**Calculated mean nearest-neighbour distance and surface energy for films with (010) faces**

This table holds mean nearest-neighbour distance and surface energy for 13 films with (010) faces. The values come from PET-OMat-S calculations run in UPET.

| crystal | crystal structure | film | mean nearest-neighbour distance (Å) | surface energy (J/m²) |
|---|---|---|---|---|
| InAs(010) | rock salt | 8.2 Å | 2.7547 | 0.42 |
| Al5GaSb6(010) | Cm | 6.6 Å | 2.6877 | 0.56 |
| NiPtGe2(010) | P2_1/c | 11.9 Å | 2.4147 | 0.90 |
| AlGa2N3(010) | Immm | 4.2 Å | 2.0587 | 0.91 |
| NiAs2(010) | Pnnm | 14.4 Å | 2.3475 | 0.91 |
| ScAlN2(010) | Pna2_1 | 3.4 Å | 1.8553 | 1.51 |
| TiPtSi(010) | Pnma | 3.8 Å | 2.5351 | 2.04 |
| CoNiCu(010) | Imm2 | 3.5 Å | 2.4095 | 2.10 |
| WMoSi2Ge2(010) | Cm | 6.6 Å | 2.5840 | 2.15 |
| MnCoSi(010) | Pnma | 3.6 Å | 2.3514 | 2.23 |
| MnMo(010) | Cmmm | 8.5 Å | 2.5570 | 2.55 |
| Ta2WMo2(010) | Fmmm | 6.8 Å | 2.7238 | 2.71 |
| Ta3CN2(010) | Ama2 | 4.5 Å | 1.9995 | 2.99 |

For these crystals, the mean nearest-neighbour distance and the surface energy show no evident connection.